The table lists the effective electron mass, band gap and effective hole mass of 11 crystals that contain sulfur, as calculated with PBE+D4 in CP2K. All structures had been relaxed beforehand, with PBE. It is known that PBE+D4 tends to give band gaps smaller than the measured values.

| crystal | electron mass (mₑ) | band gap (eV) | hole mass (mₑ) |
|---|---|---|---|
| Cd5Te2S3 (I-4m2) | 0.07 | 0.4 | 0.176 |
| MgCd5Se3S3 (P3m1) | 0.11 | 0.8 | 0.319 |
| Zn4CdS5 (I-4m2) | 0.16 | 1.7 | 0.354 |
| Ga2Se2S (P1) | 0.16 | 1.0 | 0.369 |
| Ga4Se3S3 (P1) | 0.17 | 1.1 | 0.405 |
| MgZn4S5 (R3m) | 0.18 | 2.1 | 0.460 |
| Ga4SeS5 (P1) | 0.21 | 1.3 | 0.532 |
| Al2CS (R3m) | 0.33 | 0.9 | 0.483 |
| NaS (P-62m) | 0.38 | 0.7 | 1.070 |
| NaLiS2 (P-6m2) | 0.49 | 1.1 | 1.583 |
| Li2CS3 (C2/m) | 0.83 | 0.6 | 0.992 |

A tendency can be seen for the effective electron mass to be larger in crystals whose effective hole mass is larger. Ga4SeS5 and Al2CS go against this. Although the effective hole mass of Ga4SeS5 (0.532 mₑ) is larger than that of Al2CS (0.483 mₑ), a smaller effective electron mass is obtained for Ga4SeS5: 0.21 mₑ against 0.33 mₑ. Among the listed crystals, 3 contain cadmium. Their mean effective hole mass is 0.283 mₑ, against 0.737 mₑ for the others.